Worked example: minimum direct gaps of crystals of space group Cmcm that contain oxygen

The minimum direct gaps of 9 crystals of space group Cmcm that contain oxygen appear in the table that follows. They come from calculations with GLLB-SC, carried out in GPAW. All geometries were taken from earlier relaxations with PBEsol. The mean atomic mass is simply worked out from the formula, and so stands apart from the calculated values.

| crystal | minimum direct gap (eV) | mean atomic mass (u) |
|---|---|---|
| Li4GeO4 | 7.46 | 18 |
| BiPO4 | 6.71 | 51 |
| BaZnSO | 4.31 | 63 |
| SrCaTi2O6 | 4.21 | 32 |
| KAuO2 | 3.35 | 67 |
| RbAuO2 | 3.29 | 79 |
| CsAuO2 | 3.20 | 90 |
| KAgO2 | 2.82 | 45 |
| Pb2O3 | 1.91 | 92 |

No crystal in the table exceeds the minimum direct gap of Li4GeO4, which is 7.46 eV, and none falls below that of Pb2O3, which is 1.91 eV. The mean atomic mass and the minimum direct gap broadly move in opposite directions: the crystals with a higher mean atomic mass are, for the most part, those with a smaller minimum direct gap.

This does not hold for every pair. Although the mean atomic mass of KAuO2 (67 u) is higher than that of KAgO2 (45 u), the minimum direct gap of KAuO2 is larger: 3.35 eV against 2.82 eV. A further case runs against the trend. For BiPO4 the mean atomic mass is 51 u and for SrCaTi2O6 it is 32 u, so BiPO4 has the higher mean atomic mass. Even so, the minimum direct gap of BiPO4, 6.71 eV, is larger than the 4.21 eV of SrCaTi2O6. Where only one element changes, moving down its group, the minimum direct gap decreases each time: KAuO2 3.35 eV, RbAuO2 3.29 eV, CsAuO2 3.20 eV.